**Table of bulk modulus, mean nearest-neighbour distance, transverse speed of sound and longitudinal speed of sound for crystals that contain carbon**

Calculations with PET-OMAD-S in UPET gave the bulk modulus, mean nearest-neighbour distance, transverse speed of sound and longitudinal speed of sound of 11 crystals that contain carbon. These values are collected in the table.

| crystal | structure | bulk modulus (GPa) | mean nearest-neighbour distance (Å) | transverse speed of sound (km/s) | longitudinal speed of sound (km/s) |
|---|---|---|---|---|---|
| Pb4CCl4 | I4/mmm | 47.85 | 2.791 | 0.8 | 2.69 |
| Hf3CN2 | P6_322 | 227.86 | 2.270 | 3.2 | 5.55 |
| YMg2AsC | P4mm | 75.00 | 2.364 | 3.6 | 5.94 |
| Hf6NbC4N3 | R3m | 246.79 | 2.253 | 3.6 | 6.04 |
| Nb2SiC | Pmc2_1 | 163.86 | 2.238 | 3.5 | 6.36 |
| HfNbWC3 | P3m1 | 286.53 | 2.214 | 3.6 | 6.39 |
| Ge5C3 | P-43m | 132.23 | 2.080 | 3.9 | 6.55 |
| Nb6CN5 | C2/m | 292.24 | 2.144 | 4.1 | 7.58 |
| Si4SnC5 | I-4m2 | 195.78 | 1.923 | 5.9 | 9.59 |
| Si7SnC8 | P3m1 | 199.31 | 1.899 | 6.3 | 10.19 |
| NaC8 | Fddd | 124.79 | 1.569 | 6.6 | 10.91 |

Pb4CCl4 has the largest mean nearest-neighbour distance in the table, at 2.791 Å. NaC8 has the smallest, at 1.569 Å. Where the longitudinal speed of sound is higher, the mean nearest-neighbour distance is mostly smaller. YMg2AsC and Hf3CN2 break the tendency. With 5.94 km/s, the longitudinal speed of sound of YMg2AsC is higher than the 5.55 km/s of Hf3CN2. Its mean nearest-neighbour distance, 2.364 Å, is larger than the 2.270 Å of Hf3CN2.